# Crystals of space group P-6m2 that contain silver, elastic constant C44 and Poisson's ratio

Below are 13 crystals of space group P-6m2 that contain silver with their elastic constant C44 and Poisson's ratio. All values were calculated in LAMMPS at the EAM level.

| crystal | C44 (GPa) | Poisson's ratio |
|---|---|---|
| AlCo2Ag | 39.50 | 0.338 |
| TiCo2Ag | 43.25 | 0.344 |
| CoAg3 | 34.01 | 0.346 |
| Co6NiAg | 54.46 | 0.350 |
| Co3Ag | 47.79 | 0.350 |
| NiAg3 | 27.99 | 0.357 |
| Co2CuAg | 41.31 | 0.357 |
| Co2AgPd | 41.87 | 0.358 |
| Ag3Pd | 26.19 | 0.359 |
| CoCuAg2 | 32.25 | 0.364 |
| NiAg9 | 24.58 | 0.365 |
| Al7Ag | 16.74 | 0.366 |
| AgAu2Pt | 24.80 | 0.396 |

Range of Poisson's ratio: from 0.338 for AlCo2Ag up to 0.396 for AgAu2Pt. There is a general tendency here for a higher elastic constant C44 to go with a lower Poisson's ratio. Compare Co6NiAg with AlCo2Ag: Co6NiAg has the higher elastic constant C44 (54.46 GPa against 39.50 GPa) but the higher Poisson's ratio (0.350 against 0.338). Averaged over the 8 crystals that contain cobalt, the Poisson's ratio is 0.351. The remaining crystals average 0.369.